Calculated maximum atomic spin moment and maximum gap near the Fermi level of point defects in crystals that contain gallium

The table lists the maximum atomic spin moment and maximum gap near the Fermi level of 9 point defects in crystals that contain gallium. All values were calculated with PBEsol+D3 in SIESTA 5.4.2. The crystal structures were relaxed beforehand with PBEsol.

| crystal | crystal structure | defect | max. spin moment of an atom (μB) | max. gap near the Fermi level (eV) |
|---|---|---|---|---|
| Al3GaO6 | R3 | Ga vacancy, cell of 39 atoms | 0.44 | 4.5 |
| AlGaO3 | Cm | Ga vacancy (6-fold site), cell of 29 atoms | 0.51 | 3.3 |
| Na2AlGaO4 | Pc | Ga vacancy, cell of 31 atoms | 0.69 | 2.9 |
| Al2GaN3 | Cm | Pb-doped, cell of 36 atoms | 0.20 | 1.8 |
| SrLaGaO4 | I4mm | Pb-doped, cell of 35 atoms | 0.23 | 1.7 |
| Ga2CdS4 | I-4 | P-doped, cell of 35 atoms | 0.69 | 1.4 |
| GaIn3O6 | R3 | In vacancy (site 1 of 3), cell of 39 atoms | 0.44 | 1.2 |
| Al2Ga3InN6 | P3m1 | N vacancy (site 4 of 6), cell of 35 atoms | 0.16 | 1.1 |
| AlGa4InN6 | Cm | N interstitial, cell of 37 atoms | 0.50 | 0.3 |

3 crystals in the table contain nitrogen. Their mean maximum atomic spin moment is 0.29 μB. The others average 0.50 μB. Sorting by the maximum atomic spin moment does not sort the maximum gap near the Fermi level in any clear way.